# Values of basal-plane product of resistivity and mean free path and electron mean free path at 300 K for crystals of three elements

Listed are 8 crystals of three elements with their basal-plane product of resistivity and mean free path and electron mean free path at 300 K, each calculated with PBEsol in the unnamed plane-wave code.

```
crystal   structure  basal-plane product of resistivity and mean free path (×10⁻¹⁶ Ω m²)  electron mean free path at 300 K (nm)
AlGaIr2      P4/mmm                                                                18.14                                  32.47
PdTeSe         P3m1                                                                12.23                                   7.21
AlCu2Pt       I-4m2                                                                11.37                                  15.42
NiRhRu2        P3m1                                                                 5.41                                   5.30
TaVC2           R3m                                                                10.33                                   4.05
VWC2          P-3m1                                                                 7.97                                   3.08
CaGe2Sn2      P-3m1                                                                19.11                                   7.94
TaNb2C3       P-3m1                                                                 7.78                                   4.25
```

The basal-plane product of resistivity and mean free path of CaGe2Sn2, 19.11 ×10⁻¹⁶ Ω m², is the largest in the table, and that of NiRhRu2, 5.41 ×10⁻¹⁶ Ω m², is the smallest. Where the basal-plane product of resistivity and mean free path is larger, the electron mean free path at 300 K is mostly longer too.

The tendency does not hold for TaVC2 and NiRhRu2: the basal-plane product of resistivity and mean free path of TaVC2 is larger (10.33 ×10⁻¹⁶ Ω m² against 5.41 ×10⁻¹⁶ Ω m²), but its electron mean free path at 300 K, 4.05 nm, is shorter than that of NiRhRu2, 5.30 nm. A mean basal-plane product of resistivity and mean free path of 8.69 ×10⁻¹⁶ Ω m² holds for the 3 crystals that contain carbon, and one of 13.25 ×10⁻¹⁶ Ω m² for the others.